### Computed band gaps of crystals of space group Cm

We look at 8 crystals of space group Cm in this table. The band gaps were calculated with HSE06+D3(BJ)-ATM, using the unnamed code. The geometry of each crystal was relaxed earlier, using r2SCAN. The mean atomic mass is not a calculated result. It follows from the formula.

\begin{tabular}{lrr}
\hline
crystal & mean atomic mass (u) & band gap (eV) \\
\hline
MgZnO2 & 30 & 3.789 \\
NbVO5 & 32 & 3.246 \\
Mg5HgSe2S4 & 51 & 2.530 \\
Mg3Zn2HgSe2S4 & 58 & 2.278 \\
Zn5HgSe2S4 & 68 & 1.925 \\
Ag10SbPS8 & 74 & 1.681 \\
AlGaIn2AsP3 & 62 & 1.657 \\
AlGaIn2Sb3As & 96 & 0.673 \\
\hline
\end{tabular}

Compare the band gap with the mean atomic mass. On the whole, a larger band gap comes with a lower mean atomic mass. Compare Zn5HgSe2S4 with AlGaIn2AsP3. The band gap is 1.925 eV for Zn5HgSe2S4 and 1.657 eV for AlGaIn2AsP3. By the tendency, you would expect the opposite of what we find: the mean atomic mass of Zn5HgSe2S4 is higher, 68 u against 62 u.

The band gap spans a range from 0.673 eV for AlGaIn2Sb3As to 3.789 eV for MgZnO2. Among the crystals that contain magnesium, 3 in all, the mean band gap is 2.866 eV. Among the others it is 1.836 eV.

Some of these crystals exist only on paper. Calculations of this kind cannot show which of them can be made.